# Point defects in crystals that contain sulfur: outward shift of the neighbours and maximum shift of a host atom

What follows is a table of 10 point defects in crystals that contain sulfur. For each, the outward shift of the neighbours and maximum shift of a host atom come from calculations with MACE-MPA-0+D3(BJ), carried out in MACE.

| crystal | crystal structure | defect | mean outward shift of neighbours (Å) | max. shift of a host atom (Å) |
|---|---|---|---|---|
| Mo2Se3S | P3m1 | Mo vacancy (next to 3 S and 3 Se), cell of 23 atoms | -0.12 | 0.155 |
| MoSeS | P-6m2 | Mo vacancy (next to 6 S), +0.8% biaxial strain in the (0001) plane, cell of 23 atoms | -0.09 | 0.090 |
| Sn2Se3S | P3m1 | Se-on-Sn antisite (next to 6 Se), cell of 24 atoms | -0.05 | 0.065 |
| SnSeS | P3m1 | S-on-Se antisite (site 2 of 2), cell of 24 atoms | -0.04 | 0.054 |
| Mo2TeSeS2 | P3m1 | Te vacancy, cell of 23 atoms | -0.03 | 0.036 |
| Ti2Sn3Se2S8 | P3m1 | Sn-on-Ti antisite (site 2 of 2), cell of 45 atoms | 0.11 | 0.114 |
| ZnCd3S4 | P3m1 | Cd-on-Zn antisite, cell of 32 atoms | 0.14 | 0.167 |
| TiSnSe2S2 | P3m1 | Se vacancy (next to 3 Ti), cell of 23 atoms | 0.21 | 0.228 |
| GeSn2Se4S2 | – | S vacancy (next to 2 Ge and 1 Sn), sheet, cell of 26 atoms | 0.25 | 0.303 |
| GeSeS | – | Se vacancy, sheet, cell of 35 atoms | 0.29 | 0.313 |

- Crystals with a larger maximum shift of a host atom tend to have a larger outward shift of the neighbours as well.
- One exception is the Mo vacancy in Mo2Se3S. Its maximum shift of a host atom of 0.155 Å is larger than the 0.036 Å of the Te vacancy in Mo2TeSeS2, but its outward shift of the neighbours, at -0.12 Å, is smaller than that of the Te vacancy in Mo2TeSeS2, at -0.03 Å.
- The Mo vacancy in MoSeS and the S-on-Se antisite in SnSeS also go against the trend. Although the Mo vacancy in MoSeS has the larger maximum shift of a host atom of the two (0.090 Å versus 0.054 Å), the outward shift of the neighbours of the Mo vacancy in MoSeS is smaller: -0.09 Å, compared with -0.04 Å for the S-on-Se antisite in SnSeS.
- The largest outward shift of the neighbours belongs to the Se vacancy in GeSeS (0.29 Å), while the Mo vacancy in Mo2Se3S has the smallest (-0.12 Å).